### Calculated substitution energy and distance to the site's neighbours for point defects in crystals that contain sulfur

Below are the substitution energy and distance to the site's neighbours of 11 point defects in crystals that contain sulfur. All values were calculated with PET-OMat-S+D3(BJ) in UPET 0.3.1.

```
crystal	crystal structure	defect	substitution energy (eV)	mean distance to neighbours (Å)
WMoS4	P-6m2	Nb-doped, cell of 24 atoms	-0.76	2.4462
ZrSnSe3S	Cm	Hf-doped, cell of 36 atoms	-0.05	2.6326
ZnCd2S3	P3m1	Al-doped, cell of 24 atoms	0.04	2.3190
HfS2	CdI2 type	Er-doped, cell of 27 atoms	0.29	2.6577
WTeS	P-3m1	I-doped, −2.25% biaxial strain in the (0001) plane, cell of 24 atoms	0.72	2.7410
Ga2SeS	P3m1	Cd-doped, cell of 32 atoms	0.93	2.5373
Mo2TeSeS2	P3m1	As-doped, cell of 24 atoms	1.18	2.5503
GaInS2	P6_3mc	Pb-doped, cell of 32 atoms	1.23	2.6525
MoSeS	P-6m2	Sb-doped, cell of 24 atoms	1.55	2.7576
ZrHf2Se4S2	–	Nb-doped, sheet, cell of 27 atoms	2.07	2.6061
MoS2	P6_3/mmc	Pd-doped, cell of 54 atoms	4.38	2.4621
```

The substitution energy of Pd-doped MoS2, 4.38 eV, is the highest value in the table, and that of Nb-doped WMoS4, −0.76 eV, is the lowest. No clear connection between the distance to the site's neighbours and the substitution energy can be seen in this table. All defects are neutral. Their energies refer to atoms exchanged with the pure elements.